### Crystals that contain copper, calculated mean nearest-neighbour distance and density

For 10 crystals that contain copper, mean nearest-neighbour distance and density were calculated with HSEsol+SOC using the unnamed plane-wave code and are tabulated below. Mean atomic masses follow from the formulas, not from the calculations.

```
crystal        structure  mean atomic mass (u)  mean nearest-neighbour distance (Å)  density (g/cm³)
Al2Ni3Cu          P4/mmm                  48.9                                2.428            7.249
AlCu3         Cu3Au type                  54.4                                2.575            7.485
Al2CuRu3          P4/mmm                  70.1                                2.543            9.155
Al2CuRh3          P4/mmm                  71.0                                2.516            9.284
Ni2CuSn             Pmmm                  74.9                                2.580            9.854
Ni7Cu4PdSn4         Pmmm                  77.9                                2.578           10.006
Ni5Cu4Pd3Sn4        Pmmm                  83.9                                2.635           10.284
NiCu2Pd3Sn2         Pmmm                  92.8                                2.666           10.702
CuPd2Sn             Pmmm                  98.8                                2.716           10.948
Al2CuPt3          P4/mmm                 117.1                                2.590           14.227
```

A higher mean atomic mass tends to go with a larger mean nearest-neighbour distance, with some exceptions. The trend does not hold for Al2CuRh3 and AlCu3. Al2CuRh3 has the higher mean atomic mass, 71.0 u against 54.4 u, but its mean nearest-neighbour distance is smaller, 2.516 Å against 2.575 Å. The mean nearest-neighbour distance ranges from 2.428 Å for Al2Ni3Cu to 2.716 Å for CuPd2Sn.

These calculations do not show whether all of these crystals can be made. Some exist only on paper.